### Computed minimum direct gaps across crystals that contain tin

This section collects minimum direct gaps for 11 crystals that contain tin. The values are results of GLLB-SC calculations carried out with GPAW. Structural relaxation had been done separately, with PBE+D3(BJ), prior to the calculations reported here. The mean atomic mass requires no calculation of the crystal. It is obtained from the formula alone.

```
crystal           mean atomic mass (u)  minimum direct gap (eV)
SnO2 (CdI2 type)                  50.2                    4.093
MgSnO3 (P4mm)                     38.2                    3.806
SnO (Cmc2_1)                      67.4                    2.684
Sn3SeS5 (Cm)                      66.2                    2.025
SnSeS (P-3m1)                     76.6                    1.912
SnSeS (P1)                        76.6                    1.710
Pt2SnS6 (P-31m)                   77.9                    1.446
HfSn3Se4S4 (Pm)                   81.6                    1.399
Sn2Se3S (Pm)                      84.4                    1.355
SnPbAsP (R3m)                    108.0                    1.230
ZrTiSn2S8 (P2)                    52.7                    0.960
```

When the crystals are compared pairwise, the one with the higher mean atomic mass mostly has the smaller minimum direct gap. An exception is found in Pt2SnS6 and ZrTiSn2S8. The mean atomic mass is 77.9 u for Pt2SnS6 and 52.7 u for ZrTiSn2S8, so Pt2SnS6 has the higher mean atomic mass, while its minimum direct gap, 1.446 eV, is larger than that of ZrTiSn2S8, 0.960 eV. At the upper end of the minimum direct gap column stands SnO2 with 4.093 eV. At the lower end stands ZrTiSn2S8 with 0.960 eV. Among the entries, 3 contain oxygen. Their mean minimum direct gap is 3.528 eV, compared with 1.505 eV for the rest.